**Table: density of states near the Fermi level, density and volume per atom of crystals of space group Cmmm**

Below: density of states near the Fermi level, density and volume per atom for 12 crystals of space group Cmmm, as calculated with LDA in SIESTA 5.4.2. The mean atomic mass in the table was not calculated in these runs. It follows from the formula.

| crystal | DOS within 0.2 eV of the Fermi level (states/eV per atom) | density (g/cm³) | volume per atom (Å³) | mean atomic mass (u) |
|---|---|---|---|---|
| AuPd3 | 1.440 | 14.52 | 14.76 | 129.1 |
| TiTa3Ru4 | 0.923 | 13.93 | 14.82 | 124.4 |
| Co2WMo | 0.599 | 13.39 | 12.33 | 99.4 |
| CdAg7 | 0.254 | 10.91 | 16.51 | 108.4 |
| TiRu4Mo3 | 0.597 | 10.88 | 14.11 | 92.5 |
| Fe4Co3Ni | 0.927 | 8.99 | 10.59 | 57.4 |
| WMoO4 | 0.282 | 8.89 | 10.70 | 57.3 |
| TaSO | 0.481 | 8.60 | 14.75 | 76.3 |
| TiIrO4 | 0.348 | 8.17 | 10.30 | 50.7 |
| TiWO4 | 0.563 | 7.79 | 10.51 | 49.3 |
| HfTiSe4 | 0.162 | 6.45 | 23.26 | 90.4 |
| SbPO4 | 0.072 | 5.54 | 10.83 | 36.1 |

- The density of states near the Fermi level was highest for AuPd3 (1.440 states/eV per atom) and lowest for SbPO4 (0.072 states/eV per atom).
- Crystals with a higher density of states near the Fermi level mostly had a higher density as well.
- Against this tendency, the density of TiWO4 (7.79 g/cm³) was lower than that of CdAg7 (10.91 g/cm³), even though TiWO4 had the higher density of states near the Fermi level (0.563 states/eV per atom against 0.254 states/eV per atom).
- TiTa3Ru4 and Fe4Co3Ni had nearly the same density of states near the Fermi level (0.923 states/eV per atom and 0.927 states/eV per atom) but clearly different values of density (13.93 g/cm³ and 8.99 g/cm³).

LDA was expected to underestimate volumes slightly, which raises the densities slightly.